## Table of band gap and density for crystals of space group Amm2 that contain oxygen

For 14 crystals of space group Amm2 that contain oxygen we computed the band gap and density with PBE in VASP 6.6.1, and the results are collected in the table.

<table>
<tr><th>crystal</th><th>band gap (eV)</th><th>density (g/cm³)</th></tr>
<tr><td>HfPbO3</td><td>2.7</td><td>9.891</td></tr>
<tr><td>Hf3TiO8</td><td>2.7</td><td>8.956</td></tr>
<tr><td>BaHf2SnO6</td><td>3.5</td><td>8.014</td></tr>
<tr><td>RuWO5</td><td>0.0</td><td>6.564</td></tr>
<tr><td>Zr2HfSiO8</td><td>3.5</td><td>6.443</td></tr>
<tr><td>NaScHf2O6</td><td>3.2</td><td>6.254</td></tr>
<tr><td>MgCd2PbO4</td><td>1.0</td><td>6.166</td></tr>
<tr><td>MgCd2SnO4</td><td>0.9</td><td>5.675</td></tr>
<tr><td>ZrHfS3O</td><td>0.0</td><td>5.348</td></tr>
<tr><td>Zr3SiO8</td><td>3.5</td><td>5.292</td></tr>
<tr><td>Ca2ScTaO6</td><td>2.7</td><td>4.960</td></tr>
<tr><td>MgGeO2</td><td>0.0</td><td>4.117</td></tr>
<tr><td>MgV2SiO8</td><td>0.8</td><td>3.431</td></tr>
<tr><td>KLiH2O2</td><td>3.1</td><td>1.728</td></tr>
</table>

For this set of crystals there is no obvious connection between the density and the band gap. Among these crystals, KLiH2O2 has the lowest density, 1.728 g/cm³, while HfPbO3 has the highest density, 9.891 g/cm³.

With PBE, calculated band gaps usually come out smaller than those found by measurement.